I ran PBE+D4 calculations in CP2K for 7 crystals of space group Cm that contain nitrogen, and the table gives the formation energy, lattice parameter b and density that came out of them. The column for mean atomic mass needs no calculation. It follows from the formula of each crystal.

```
crystal,formation energy (eV/atom),mean atomic mass (u),b (Å),density (g/cm³)
Al3Ga4P3N4,-0.63,36.3,3.4532,4.19
Al3Ga3PN5,-0.84,32.6,3.2605,4.40
Al3Ga3AsN5,-0.75,36.3,3.2609,4.77
Al3Ga4As3N4,-0.50,45.8,3.5104,4.99
Al3Ga3SbN5,-0.57,40.2,3.2337,4.99
Al3Ga4Sb3N4,-0.33,55.8,3.2263,5.58
Ga5In2Sb5N2,-0.02,86.8,3.0581,6.53
```

I find the highest formation energy for Ga5In2Sb5N2, -0.02 eV/atom, and the lowest for Al3Ga3PN5, -0.84 eV/atom. A higher mean atomic mass usually goes with a higher formation energy here.

The series Al3Ga4P3N4 -0.63 eV/atom, Al3Ga4As3N4 -0.50 eV/atom, Al3Ga4Sb3N4 -0.33 eV/atom differs in a single element, taken from successive rows of one group, and the formation energy grows from each member to the next. Of the crystals in the table, 3 contain antimony. Their mean formation energy is -0.31 eV/atom, while the others average -0.68 eV/atom.